Change in volume per atom, distance to the site's neighbours and density of states near the Fermi level for a set of point defects in crystals that contain cadmium

We report here the change in volume per atom, distance to the site's neighbours and density of states near the Fermi level of 6 point defects in crystals that contain cadmium. Each value comes from an r2SCAN calculation run in VASP.

| crystal | crystal structure | defect | change in volume (%) | mean distance to neighbours (Å) | DOS within 0.4 eV of the Fermi level (states/eV per atom) |
|---|---|---|---|---|---|
| CaCd3O4 | P4/mmm | 8.33% Sb | 2.1 | 2.34 | 0.06 |
| Be4CdAu3 | R3 | 6.25% Zn | 1.8 | 2.84 | 0.19 |
| Zn5Cd | P-6m2 | Al-doped, cell of 24 atoms | 0.7 | 2.77 | 0.27 |
| CdSn2As2 | R-3m | 14.3% Mg | -0.3 | 2.87 | 0.28 |
| SrInCdSb2 | P3m1 | 16.7% Sn | -0.7 | 2.92 | 0.26 |
| Li4Mg3Cd | R-3m | Cu-doped, cell of 32 atoms | -2.8 | 2.76 | 0.35 |

Of all entries, CaCd3O4 with 8.33% Sb shows the lowest density of states near the Fermi level, 0.06 states/eV per atom, and Cu-doped Li4Mg3Cd the highest, 0.35 states/eV per atom. There is a general tendency for the change in volume per atom to be smaller in crystals whose density of states near the Fermi level is higher. Against this trend, Al-doped Zn5Cd has a higher density of states near the Fermi level than SrInCdSb2 with 16.7% Sn (0.27 states/eV per atom versus 0.26 states/eV per atom), and still the change in volume per atom of Al-doped Zn5Cd is larger: 0.7 % against -0.7 %.